Below you will find 13 films with (111) faces, each with its surface energy and density of states near the Fermi level as calculated in GPAW with PBE.

```json
[
  {"crystal": "MgCd3(111)", "crystal structure": "Cu3Au type", "film": "5.1 Å", "surface energy (J/m²)": 0.415, "DOS within 0.2 eV of the Fermi level (states/eV per atom)": 0.4},
  {"crystal": "LiAl3(111)", "crystal structure": "Cu3Au type", "film": "20.9 Å", "surface energy (J/m²)": 0.801, "DOS within 0.2 eV of the Fermi level (states/eV per atom)": 0.4},
  {"crystal": "Al(111)", "crystal structure": "fcc", "film": "18.7 Å", "surface energy (J/m²)": 0.822, "DOS within 0.2 eV of the Fermi level (states/eV per atom)": 0.4},
  {"crystal": "LuH2(111)", "crystal structure": "fluorite", "film": "11.6 Å", "surface energy (J/m²)": 0.870, "DOS within 0.2 eV of the Fermi level (states/eV per atom)": 0.2},
  {"crystal": "NiSi2(111)", "crystal structure": "fluorite", "film": "6.3 Å", "surface energy (J/m²)": 1.034, "DOS within 0.2 eV of the Fermi level (states/eV per atom)": 0.5},
  {"crystal": "Al2Pd(111)", "crystal structure": "antifluorite", "film": "13.7 Å", "surface energy (J/m²)": 1.106, "DOS within 0.2 eV of the Fermi level (states/eV per atom)": 0.4},
  {"crystal": "Pd(111)", "crystal structure": "fcc", "film": "18.2 Å", "surface energy (J/m²)": 1.288, "DOS within 0.2 eV of the Fermi level (states/eV per atom)": 2.3},
  {"crystal": "Ti2Ni(111)", "crystal structure": "antifluorite", "film": "16.9 Å", "surface energy (J/m²)": 1.407, "DOS within 0.2 eV of the Fermi level (states/eV per atom)": 1.8},
  {"crystal": "Ti3Ag(111)", "crystal structure": "Cu3Au type", "film": "9.5 Å", "surface energy (J/m²)": 1.660, "DOS within 0.2 eV of the Fermi level (states/eV per atom)": 1.7},
  {"crystal": "ScPt3(111)", "crystal structure": "Cu3Au type", "film": "9.2 Å", "surface energy (J/m²)": 1.768, "DOS within 0.2 eV of the Fermi level (states/eV per atom)": 1.0},
  {"crystal": "Ti(111)", "crystal structure": "fcc", "film": "4.7 Å", "surface energy (J/m²)": 1.779, "DOS within 0.2 eV of the Fermi level (states/eV per atom)": 2.1},
  {"crystal": "Ir2P(111)", "crystal structure": "antifluorite", "film": "6.5 Å", "surface energy (J/m²)": 1.830, "DOS within 0.2 eV of the Fermi level (states/eV per atom)": 0.5},
  {"crystal": "Co(111)", "crystal structure": "fcc", "film": "14.2 Å", "surface energy (J/m²)": 2.100, "DOS within 0.2 eV of the Fermi level (states/eV per atom)": 1.1}
]
```

Pd(111) has the highest density of states near the Fermi level in the table, at 2.3 states/eV per atom. The lowest density of states near the Fermi level belongs to LuH2(111), at 0.2 states/eV per atom. As a rough guide, the crystals whose surface energy is higher are mostly also the ones whose density of states near the Fermi level is higher. Compare Ir2P(111) with Pd(111): the surface energy is 1.830 J/m² for Ir2P(111) and 1.288 J/m² for Pd(111), so Ir2P(111) has the higher surface energy. Even so, its density of states near the Fermi level of 0.5 states/eV per atom is lower than the 2.3 states/eV per atom of Pd(111). With a surface energy of 1.768 J/m², ScPt3(111) is very close to Ti(111) at 1.779 J/m². Even so, the density of states near the Fermi level of ScPt3(111) is 1.0 states/eV per atom, clearly apart from the 2.1 states/eV per atom of Ti(111). Averaged over the 3 crystals that contain titanium, the density of states near the Fermi level is 1.9 states/eV per atom. For the remaining crystals the mean is 0.7 states/eV per atom.